## Table of calculated lattice parameter a, density and minimum optical phonon frequency: crystals of space group P4/mmm that contain nitrogen

The following table gives the lattice parameter a, density and minimum optical phonon frequency of 16 crystals of space group P4/mmm that contain nitrogen, as calculated in SevenNet 0.13.0 with SevenNet-l3i5.

```
crystal    a (Å)  density (g/cm³)  min. optical phonon at Γ (cm⁻¹)
CaTaNO2     4.00            6.779                          -222.61
MnCu3N      3.91            7.530                           -65.21
Cr6PdRuN2   3.82            7.958                           -71.66
Cr6CoRuN2   3.77            7.724                           -88.92
MnNi3N      3.71            7.666                          -286.37
Ca3BN3      3.57            2.756                            99.46
ZrNbN2      3.21            7.582                           105.79
ZrCrN2      3.15            6.497                          -182.00
NbRuN2      3.13            8.580                          -237.97
HfCrN2      3.11           10.138                          -131.40
HfMo3N4     3.10           10.239                          -333.84
WMoN2       3.08           12.245                          -342.27
Zn3BN3      3.07            5.535                           -41.32
VWN2        3.01           11.308                          -288.84
TiCrN2      2.96            5.721                           120.55
VCrN2       2.94            6.173                          -168.89
```

The minimum optical phonon frequency and the density mostly move in opposite directions. A crystal with a higher minimum optical phonon frequency usually has a lower density. Comparing Cr6PdRuN2 with CaTaNO2 shows an exception. The minimum optical phonon frequency of Cr6PdRuN2 is higher (-71.66 cm⁻¹ against -222.61 cm⁻¹), while its density is higher (7.958 g/cm³ against 6.779 g/cm³). The series TiCrN2 120.55 cm⁻¹, ZrCrN2 -182.00 cm⁻¹, HfCrN2 -131.40 cm⁻¹ differs only in one element, taken further down the same group each time. The minimum optical phonon frequency does not follow one direction throughout. Of the crystals in the table, TiCrN2 has the highest minimum optical phonon frequency, at 120.55 cm⁻¹, and WMoN2 has the lowest, at -342.27 cm⁻¹. The phonon table lists imaginary frequencies as negative numbers. A structure with one or more of them is not stable in the form shown.